## Table of surface energy and mean nearest-neighbour distance for films that contain oxygen

Below are 16 films that contain oxygen with their surface energy and mean nearest-neighbour distance, each calculated with SevenNet-0 using SevenNet.

\begin{tabular}{lrrrr}
\hline
crystal & crystal structure & film & surface energy (J/m²) & mean nearest-neighbour distance (Å) \\
\hline
ZnBeO2(110) & I-42d & 4.6 Å & 1.04 & 1.66 \\
Al2O3(10-11) & R-3c & 7.9 Å & 1.84 & 1.78 \\
VO2(001) & rutile & 7.1 Å & 1.22 & 1.85 \\
TiVO4(100) & P-42\_1m & 6.9 Å & 0.60 & 1.86 \\
MnO2(100) & rutile & 6.7 Å & 0.97 & 1.89 \\
CuO(101) & P4\_2/mmc & 12.6 Å & 0.60 & 1.91 \\
InCuO2(11-20) & R-3m & 10.1 Å & 0.73 & 1.92 \\
TiNbO4(010) & Cmmm & 6.8 Å & 0.52 & 1.92 \\
ZrTiO4(100) & I-4m2 & 3.9 Å & 0.56 & 1.92 \\
Zn2GaNO2(100) & Cmc2\_1 & 4.8 Å & 0.72 & 1.93 \\
TaNO(001) & P2\_1/c & 10.2 Å & 1.49 & 1.97 \\
YNbO4(001) & P2/c & 13.1 Å & 0.85 & 1.97 \\
MgZnO2(10-10) & R-3m & 3.5 Å & 1.43 & 1.99 \\
V2Tl4O7(10-10) & P-3m1 & 15.8 Å & 0.17 & 2.01 \\
In2O3(010) & Pbcn & 8.3 Å & 1.12 & 2.13 \\
LaYO3(010) & P2\_1/m & 5.6 Å & 1.09 & 2.22 \\
\hline
\end{tabular}

The mean nearest-neighbour distance ranges from 1.66 Å for ZnBeO2(110) to 2.22 Å for LaYO3(010). No clear pattern connects the mean nearest-neighbour distances in this table with the surface energies.